The workflow computed defect formation energy and gap between filled and empty levels for 20 point defects in crystals that contain hafnium. It used r2SCAN as the method and VASP as the program. The results are collected in the following table.

\begin{tabular}{lrrrr}
\hline
crystal & crystal structure & defect & defect formation energy (eV) & gap between filled and empty levels (eV) \\
\hline
HfGe2SnO8 & Cmm2 & H interstitial, cell of 25 atoms & 1.672 & 0.00 \\
ZrHf2Ni4Sb4 & I-42m & Sb-on-Hf antisite, cell of 33 atoms & 3.398 & 0.00 \\
ZrHfN2O & Cm & N vacancy (site 4 of 6), cell of 29 atoms & 4.078 & 0.00 \\
HfSn3S8 & R-3m & Sn-on-S antisite (next to 3 Sn), cell of 24 atoms & 1.298 & 0.00 \\
Hf2Sn2SeS7 & Cm & S vacancy (site 4 of 5), cell of 23 atoms & 1.881 & 0.00 \\
SrHfO3 & Pnma & H interstitial, cell of 41 atoms & 3.343 & 0.00 \\
HfNb2O6 & P4\_2/mnm & Nb vacancy, cell of 35 atoms & 2.245 & 0.00 \\
HfSn3O8 & Cmmm & Sn vacancy (site 2 of 2), cell of 23 atoms & 12.607 & 0.00 \\
HfPtSi & Pnma & Hf vacancy, cell of 23 atoms & 3.558 & 0.00 \\
HfPdSn & half-Heusler & Pd vacancy, cell of 23 atoms & 3.046 & 0.09 \\
HfSn3SeS7 & R3m & S vacancy (site 1 of 3), cell of 23 atoms & 1.711 & 0.16 \\
HfTi2Si3C6 & P31m & Si vacancy, cell of 35 atoms & 7.250 & 0.19 \\
ZrHfTeS3 & – & Te-on-S antisite (site 2 of 3), sheet, cell of 36 atoms & 1.230 & 0.21 \\
Hf3SnSe2S6 & – & S vacancy (next to 2 Hf and 1 Sn), sheet, cell of 35 atoms & 1.730 & 0.73 \\
ZrHf3O8 & I-42m & Hf vacancy (site 1 of 2), cell of 23 atoms & 17.148 & 0.75 \\
Hf2Si3C5 & P3m1 & Si-on-C antisite (site 4 of 5), cell of 30 atoms & 2.024 & 1.06 \\
Hf2N2O & I4/mmm & N interstitial, cell of 26 atoms & 2.811 & 1.22 \\
Hf3Ge3N8 & Imm2 & Ge vacancy (5-fold site), cell of 27 atoms & 3.534 & 1.57 \\
HfTiO4 & I-4m2 & Hf-on-Ti antisite, cell of 30 atoms & -1.563 & 2.96 \\
Zr2HfTiO8 & I-42m & Ti-on-Zr antisite, cell of 24 atoms & 1.505 & 3.53 \\
\hline
\end{tabular}

The mean gap between filled and empty levels is 2.23 eV for the 3 crystals that contain titanium and 0.34 eV for all others. No clear tendency links the gap between filled and empty levels to the defect formation energy in these data.